**Table of band gap and electron affinity for films with (11-20) faces**

Below are the calculated band gap and electron affinity of 21 films with (11-20) faces. All values come from PBEsol calculations in VASP.

```
crystal,crystal structure,film,band gap (eV),electron affinity (eV)
Ga2SbP(11-20),P3m1,8.1 Å,1.018,3.950
GaIn4As4P(11-20),R3m,6.3 Å,0.385,4.629
In5Sb2As3(11-20),R3m,6.6 Å,0.266,4.522
YAlN2(11-20),R-3m,9.6 Å,1.363,1.958
CdTe(11-20),wurtzite,9.2 Å,1.662,3.759
Hg5Ge3Sn2S5(11-20),–,"9 Å, Sn at the surface",0.556,4.029
GaP(11-20),wurtzite,9.6 Å,1.510,3.951
ZnS(11-20),wurtzite,7.6 Å,2.731,3.469
KCaCO3F(11-20),–,"8 Å, O at the surface",3.999,1.771
Mg3Te2S(11-20),P-3m1,4.0 Å,1.681,3.423
CdSiP2(11-20),–,"8 Å, P at the surface",0.501,4.667
TiSi3C4(11-20),P3m1,7.8 Å,0.734,4.161
Ga2CS(11-20),R3m,7.0 Å,1.081,4.140
CuAgBr2(11-20),R3m,8.1 Å,0.988,4.498
Zn2CdHgS4(11-20),P3m1,5.9 Å,2.019,3.997
CaFeSO(11-20),P6_3mc,3.7 Å,0.368,3.624
MnHgSeS(11-20),P3m1,8.3 Å,0.246,4.643
MnHgTeSe(11-20),P3m1,6.6 Å,0.186,4.631
GeSiC2(11-20),R3m,"9.5 Å, H-capped",2.033,2.724
Ga2SbAs(11-20),R3m,10.4 Å,0.542,4.152
Li2AlAuAs2(11-20),R3m,8.5 Å,0.549,3.547
```

The band gap and the electron affinity tend to run in opposite directions: a larger band gap usually comes with a smaller electron affinity. CuAgBr2(11-20) does not follow this tendency: its band gap is larger than that of CaFeSO(11-20) (0.988 eV compared with 0.368 eV), yet its electron affinity is larger (4.498 eV compared with 3.624 eV). Although the band gap of Zn2CdHgS4(11-20) (2.019 eV) is close to that of GeSiC2(11-20) (2.033 eV), their electron affinity differs clearly: 3.997 eV against 2.724 eV. Of the crystals listed, CdSiP2(11-20) has the largest electron affinity (4.667 eV) and KCaCO3F(11-20) the smallest (1.771 eV).